Below are 8 films that contain oxygen. For each, band gap and maximum atomic spin moment were computed with HSE06 in VASP. Before these calculations, each structure was relaxed with r2SCAN.

```
crystal          crystal structure    film  band gap (eV)  max. spin moment of an atom (μB)
MnSeO3(100)                   Pnma   6.0 Å            3.8                               4.6
VO2(001)                  P4_2/mnm   4.2 Å            1.9                               1.0
KMgNiIO6(11-20)               P312  10.4 Å            1.9                               1.0
NaNiO2(100)                   C2/m  10.1 Å            1.8                               0.9
Ta2CoO6(001)              P4_2/mnm   9.0 Å            3.5                               2.7
NiAsO4(110)                 I4_1md  13.2 Å            1.3                               1.1
FeHO2(100)                  Pmn2_1   8.3 Å            2.6                               4.3
NaCoO2(11-20)                 R-3m   5.8 Å            3.0                               2.9
```

Sort the rows by band gap, and the maximum atomic spin moment mostly rises along with it. One exception is Ta2CoO6(001). Its band gap is larger than that of FeHO2(100), 3.5 eV against 2.6 eV. Yet its maximum atomic spin moment is smaller, 2.7 μB against 4.3 μB. The largest maximum atomic spin moment belongs to MnSeO3(100) (4.6 μB), and the smallest maximum atomic spin moment to NaNiO2(100) (0.9 μB). The 3 crystals that contain nickel have a mean maximum atomic spin moment of 1.0 μB. The others average 3.1 μB.